## Computed density and maximum zone-centre phonon frequency without LO shift of selected crystals that contain strontium

This table gives calculated values of the density and maximum zone-centre phonon frequency without LO shift for 8 crystals that contain strontium. All calculations were carried out with PBEsol in the unnamed plane-wave code. Bear in mind that these calculations say nothing about whether every crystal here can be synthesised. Some are known only as computed structures.

| crystal | density (g/cm³) | max. phonon at Γ, no LO shift (cm⁻¹) |
|---|---|---|
| SrCd3O4 (Pm-3m) | 7.337 | 437.79 |
| KSrHf2O6 (P4/mmm) | 6.870 | 774.91 |
| SrHfAl2O6 (R32) | 6.816 | 780.62 |
| SrLaNb2O6 (I-42m) | 6.537 | 686.74 |
| SrPtS2O (Cmcm) | 6.297 | 544.47 |
| BaSrZrNbO6 (Pmmm) | 6.083 | 741.64 |
| SrCaCd4As4 (C2/m) | 6.009 | 188.60 |
| SrSc2ZrO6 (R32) | 4.857 | 724.61 |

The highest density here is that of SrCd3O4, 7.337 g/cm³, and the lowest is found for SrSc2ZrO6, 4.857 g/cm³. The maximum zone-centre phonon frequency without LO shift and the density do not appear to be related in any clear way for these crystals.